Table of mean nearest-neighbour distance and minimum optical phonon frequency for crystals that contain chromium

Listed below are 9 crystals that contain chromium with their mean nearest-neighbour distance and minimum optical phonon frequency. All values were computed with rev-vdW-DF2 using VASP.

```
crystal             mean nearest-neighbour distance (Å)  min. optical phonon at Γ (cm⁻¹)
CrMoSe4 (P-6m2)                                   2.485                            23.60
CrWSe4 (P-6m2)                                    2.489                            23.75
CrSe2 (P6_3/mmc)                                  2.424                            26.56
TaCrS4 (P-6m2)                                    2.390                            28.01
CrMoS4 (P-6m2)                                    2.351                            35.86
CrCoS2Br2 (P2_1/m)                                2.338                            55.84
CrSBr (Pmmn)                                      2.422                            67.28
CrCuTe2 (P-4m2)                                   2.634                            71.45
Cr2Br3Cl3 (R3)                                    2.408                            83.50
```

At the two ends of the range in minimum optical phonon frequency stand Cr2Br3Cl3, with 83.50 cm⁻¹, and CrMoSe4, with 23.60 cm⁻¹. The data give no clear trend of minimum optical phonon frequency with mean nearest-neighbour distance.